### Maximum atomic spin moments of crystals of three elements

The maximum atomic spin moments shown here for 9 crystals of three elements are calculated values. GPAW was used, with MS2 as the method. The crystal structures had been relaxed with rev-vdW-DF2 before these calculations. The mean atomic mass column is obtained from the formula alone, not from the calculations.

```
crystal   structure  max. spin moment of an atom (μB)  mean atomic mass (u)
MnPS3          C2/m                               4.2                  36.4
Mn4Te3Se       P4mm                               3.8                  85.2
Mn2AsCl        P4mm                               3.7                  55.1
Fe2Ge2O5      P-3m1                               3.6                  37.4
Mn2Ge2O5      P-3m1                               2.6                  37.2
TaCrSe4      Pmn2_1                               2.6                  91.5
Cr2Ge2O5      P-3m1                               2.3                  36.6
NiPS3          C2/m                               1.4                  37.2
Cr2TeSe        P4mm                               0.3                  77.6
```

In this table, mean atomic mass and maximum atomic spin moment do not appear to be related in any clear way. For MnPS3, a maximum atomic spin moment of 4.2 μB is calculated, which is the largest in the table. The smallest maximum atomic spin moment is that of Cr2TeSe, 0.3 μB. The mean atomic mass of Fe2Ge2O5, 37.4 u, is close to that of NiPS3, 37.2 u. The maximum atomic spin moment, however, is 3.6 μB for Fe2Ge2O5 and 1.4 μB for NiPS3. The mean maximum atomic spin moment is 3.6 μB for the 4 crystals that contain manganese and 2.0 μB for all others.